Calculated band gap, ionisation energy and electron affinity for films with (110) faces that contain nitrogen

Listed below are 10 films with (110) faces that contain nitrogen together with their band gap, ionisation energy and electron affinity. The values come from HSE06@PBE calculations performed in GPAW 26.7.0. Structural relaxation was carried out beforehand with PBEsol, and the resulting structures were used without further change.

```
crystal	crystal structure	film	band gap (eV)	ionisation energy (eV)	electron affinity (eV)
LiZnN(110)	half-Heusler	8.6 Å	1.65	4.7	3.093
GaAlN2(110)	P4/mmm	4.1 Å	2.12	5.2	3.034
In5P3N2(110)	–	10 Å, N at the surface	0.18	5.2	5.046
Si4SbN3O2(110)	–	9 Å, Sb at the surface	1.20	5.3	4.135
NaSi2N3(110)	Cmc2_1	14.3 Å	4.33	5.3	1.016
Mg2Si3GeN6(110)	–	10 Å, Ge at the surface	3.17	6.0	2.870
GaIn2N3(110)	–	11 Å, Ga at the surface	0.93	6.3	5.346
AlN(110)	zinc blende	7.7 Å	3.57	6.4	2.855
GaN(110)	zinc blende	15.9 Å	2.81	6.6	3.819
BN(110)	zinc blende	7.7 Å	3.91	7.5	3.607
```

Of all entries, GaIn2N3(110) shows the largest electron affinity (5.346 eV). At the other end stands NaSi2N3(110), with 1.016 eV. Taken as a whole, the entries with a larger electron affinity show a smaller band gap in most cases. The trend does not hold for GaN(110) and LiZnN(110). Although the electron affinity of GaN(110) is larger (3.819 eV compared with 3.093 eV), its band gap of 2.81 eV is larger than the 1.65 eV of LiZnN(110).